### Computed density of states near the Fermi level and work function for a set of films that contain molybdenum

A table of 11 films that contain molybdenum is given below, with the density of states near the Fermi level and work function of each. These quantities were computed with PBEsol, and SIESTA 5.4.2 was used for the calculations. A different method, r2SCAN, had been used to relax the crystal structures before these calculations were made.

```
crystal           crystal structure    film  DOS within 0.2 eV of the Fermi level (states/eV per atom)  work function (eV)
Ru2Mo(110)                     C2/m   5.2 Å                                                        1.2               4.363
NiRuMo(001)                    C2/m  18.0 Å                                                        1.1               4.569
W3MoSi8(010)                   Cmmm   3.9 Å                                                        1.1               4.429
WMo(100)                       C2/m   4.4 Å                                                        1.0               4.341
Nb2Mo3(110)                  I4/mmm   9.0 Å                                                        0.8               4.162
W2MoSi4Ge2(100)                Fmm2   6.9 Å                                                        0.7               4.281
Zr3Ru2MoSi3(010)               Amm2  11.8 Å                                                        0.6               3.665
Nb3MoCN2(100)                  I4mm  10.9 Å                                                        0.6               3.434
WMoN(100)                     I-4m2   8.5 Å                                                        0.5               3.852
TaMoN(110)                   P4/nmm   8.7 Å                                                        0.5               3.545
Ti3MoSi2C6(100)                  C2   9.7 Å                                                        0.3               3.760
```

The largest work function in the table is found for NiRuMo(001) (4.569 eV), and the smallest work function for Nb3MoCN2(100) (3.434 eV). A higher density of states near the Fermi level mostly goes with a larger work function in this table, but not in every case. Not all crystals follow the trend, as Nb3MoCN2(100) and Ti3MoSi2C6(100) show. The density of states near the Fermi level is higher for Nb3MoCN2(100) (0.6 states/eV per atom versus 0.3 states/eV per atom), but the work function of Nb3MoCN2(100), 3.434 eV, is smaller than that of Ti3MoSi2C6(100), 3.760 eV. A mean work function of 3.610 eV is found for the 3 crystals that contain nitrogen, and one of 4.196 eV for all the others.